### Elastic constant C12, lattice parameter a, transverse speed of sound and elastic constant C11 of crystals of the Cu3Au type

The elastic constant C12, lattice parameter a, transverse speed of sound and elastic constant C11 given below were computed for 13 crystals of the Cu3Au type at the SevenNet-l3i5 level, with SevenNet 0.13.0 used for all runs.

```
crystal,C12 (GPa),a (Å),transverse speed of sound (km/s),C11 (GPa)
CoNi3,198.5,3.514,3.386,321.62
FeCo3,192.6,3.548,2.934,253.25
FeIr3,225.9,3.809,2.713,406.69
VPd3,150.7,3.906,2.533,234.00
TaCo3,205.2,3.641,2.460,320.36
FePt3,252.4,3.897,2.386,400.78
TaIr3,270.3,3.928,2.346,465.88
TiZn3,84.9,3.926,2.330,132.35
NbZn3,111.2,3.948,2.322,163.79
Ir3Si,299.6,3.827,2.267,437.58
Ru3Sb,230.3,3.933,1.952,300.78
Pt3Sn,168.4,4.065,1.562,248.21
CaPb3,32.2,4.978,0.898,41.46
```

Of all entries, TaIr3 has the highest elastic constant C11, at 465.88 GPa, while CaPb3 has the lowest elastic constant C11, at 41.46 GPa. A higher elastic constant C12 mostly goes together with a higher elastic constant C11 in this table. A counterexample is given by Ru3Sb and CoNi3. Although Ru3Sb has the higher elastic constant C12 (230.3 GPa against 198.5 GPa), a lower elastic constant C11 is obtained for it (300.78 GPa against 321.62 GPa).